For 7 sheets that contain tin, I calculated the band gap and mean nearest-neighbour distance with TPSS, using VASP 6.6.1. The values are collected below.

| crystal | band gap (eV) | mean nearest-neighbour distance (Å) |
|---|---|---|
| BaSnO2 | 0.000 | 2.3623 |
| Sn3Te2S4 | 0.869 | 2.6536 |
| Sn3TeSeS4 | 1.076 | 2.6330 |
| Sn3Se2S4 | 1.395 | 2.6127 |
| CdSn5O6 | 1.704 | 2.1805 |
| SnPbO2 | 2.586 | 2.2710 |
| MgSn5O6 | 2.909 | 2.1453 |

As a rule, though not without exceptions, a larger mean nearest-neighbour distance goes together with a smaller band gap in this table. Compare Sn3TeSeS4 with BaSnO2. The mean nearest-neighbour distance is 2.6330 Å for Sn3TeSeS4 and 2.3623 Å for BaSnO2, so it is larger for Sn3TeSeS4, yet the band gap of Sn3TeSeS4, 1.076 eV, is larger than the 0.000 eV of BaSnO2. BaSnO2 shows the smallest band gap (0.000 eV), and MgSn5O6 the largest (2.909 eV).